Formation energy, elastic constant C33 and maximum zone-centre phonon frequency without LO shift in crystals of three elements

Here are 17 crystals of three elements, each with its formation energy, elastic constant C33 and maximum zone-centre phonon frequency without LO shift. None of these numbers is measured. They come from MACE-MPA-0 calculations that I ran in MACE 0.3.16.

```
crystal            formation energy (eV/atom)  C33 (GPa)  max. phonon at Γ, no LO shift (cm⁻¹)
SiSnC4 (P3m1)                          0.8347      369.6                                1096.1
ZrMoN (P3m1)                          −0.6988      261.7                                 366.6
Co2PtSi6 (P-3m1)                      −0.4679      259.2                                 381.7
Al5CoNi4 (P4/m)                       −0.6450      228.3                                 343.9
Al4Ni5Cu (P4/mmm)                     −0.5394      209.3                                 339.1
Zn3HgO4 (P3m1)                        −1.2175      194.4                                 543.9
CoNiGe4 (P4/nmm)                      −0.1652      185.4                                 225.4
Zn5CuO6 (P31m)                        −1.3746      184.9                                 492.8
ScNbO4 (I4_1/a)                       −3.1328      184.3                                 757.6
Ni3Au3Sn2 (P-6m2)                      0.0108      173.2                                 177.9
Al8AsP7 (R3)                          −0.4430      129.1                                 388.7
Cu6PbSb (P4/mmm)                       0.1670      128.3                                 158.8
In2Au3Pd3 (R-3m)                      −0.2847      123.5                                 153.5
GaInSb2 (R3m)                         −0.1265       86.1                                 194.4
NdAuPb (P6_3mc)                       −0.6607       72.7                                 125.9
ZnSiSe3 (R3c)                         −0.2403       36.2                                 329.2
HfSnTe4 (I-4)                         −0.2978       17.4                                 165.7
```

The elastic constants C33 range from 17.4 GPa for HfSnTe4 up to 369.6 GPa for SiSnC4. Crystals with a higher elastic constant C33 mostly turn out to have a higher maximum zone-centre phonon frequency without LO shift as well. ZrMoN and ScNbO4 break the pattern. With 261.7 GPa, ZrMoN has the higher elastic constant C33 (against 184.3 GPa for ScNbO4), while its maximum zone-centre phonon frequency without LO shift of 366.6 cm⁻¹ is lower than the 757.6 cm⁻¹ of ScNbO4. Likewise, Al5CoNi4 has a higher elastic constant C33 than Zn5CuO6 (228.3 GPa and 184.9 GPa), while the maximum zone-centre phonon frequency without LO shift of Al5CoNi4, 343.9 cm⁻¹, is lower than the 492.8 cm⁻¹ of Zn5CuO6.